## Films with (110) faces: mean nearest-neighbour distance, band gap and electron affinity

For 14 films with (110) faces, the mean nearest-neighbour distance, band gap and electron affinity were computed with PBE, using GPAW. The results are given in the table.

```
crystal       crystal structure    film  mean nearest-neighbour distance (Å)  band gap (eV)  electron affinity (eV)
NaCl(110)             rock salt  10.0 Å                                2.766          4.252                   1.980
BeSiN2(110)               I-42d   8.6 Å                                1.711          2.671                   3.510
MgTe(110)           zinc blende  16.1 Å                                2.782          2.454                   3.360
BeSe(110)           zinc blende  20.1 Å                                2.224          2.317                   3.602
Na2S(110)          antifluorite  13.9 Å                                2.793          2.235                   2.332
TiO2(110)              I4_1/amd   6.7 Å                                1.859          2.202                   4.337
SrS(110)              rock salt  16.9 Å                                2.960          2.151                   1.988
LiMgAs(110)        half-Heusler   8.8 Å                                2.628          1.476                   3.067
CdSe(110)           zinc blende   8.8 Å                                2.622          1.335                   4.395
HfGeTe4(110)             Cmc2_1   3.8 Å                                2.695          1.261                   3.773
AlAs(110)           zinc blende  16.2 Å                                2.470          1.028                   4.289
InP(110)            zinc blende   6.3 Å                                2.555          0.721                   4.507
CdPdO2(110)                Pmna   3.5 Å                                2.017          0.643                   4.831
MgSiAs2(110)              I-42d   6.3 Å                                2.407          0.388                   4.661
```

Crystals with a larger band gap mostly have a smaller electron affinity, though this is a tendency and not a strict rule. BeSiN2(110) and SrS(110) go against this trend. BeSiN2(110) has the larger band gap of the two (2.671 eV against 2.151 eV), yet its electron affinity (3.510 eV) is larger than that of SrS(110) (1.988 eV). Another exception is found for BeSe(110) and LiMgAs(110). With 2.317 eV, BeSe(110) has a larger band gap than LiMgAs(110) with 1.476 eV, while the electron affinity of BeSe(110) (3.602 eV) is larger than that of LiMgAs(110) (3.067 eV). Na2S(110) and TiO2(110) have nearly the same band gap (2.235 eV and 2.202 eV) but clearly different electron affinities: 2.332 eV and 4.337 eV. Of the crystals in the table, 3 contain arsenic. Their mean band gap is 0.964 eV, while the others average 2.022 eV.